Calculations with LDA in CP2K 2026.2 yield the band gap and electron affinity of 11 films with (100) faces that contain oxygen, which the table collects.

```
crystal	crystal structure	film	band gap (eV)	electron affinity (eV)
TiO2(100)	Pbcn	9.1 Å	2.40	5.653
TiSiO4(100)	Cmmm	15.6 Å	0.84	6.982
Bi2SO2(100)	I4/mmm	7.6 Å	1.40	3.812
CaSO4(100)	Cmcm	7.0 Å	5.73	2.047
ZrO2(100)	P4_2/nmc	10.8 Å	3.36	2.707
MgGe3SnO8(100)	–	10 Å, Sn at the surface	3.40	2.991
SnSiO4(100)	Pmn2_1	7.4 Å	0.54	6.197
KLaTi2O6(100)	I-42m	8.2 Å	2.34	4.167
HgSO4(100)	Pmn2_1	13.1 Å	1.47	6.327
SiGeO4(100)	P-42_1m	4.3 Å	3.38	5.654
Al2O3(100)	C2/m	5.7 Å	4.39	2.837
```

The largest electron affinity in the table belongs to TiSiO4(100), the smallest electron affinity to CaSO4(100). As a tendency, the electron affinity is smaller in those crystals whose band gap is larger. SiGeO4(100) and Bi2SO2(100) go against this tendency: SiGeO4(100) has the larger band gap of the two (3.38 eV against 1.40 eV), yet its electron affinity, 5.654 eV, is larger than that of Bi2SO2(100), 3.812 eV.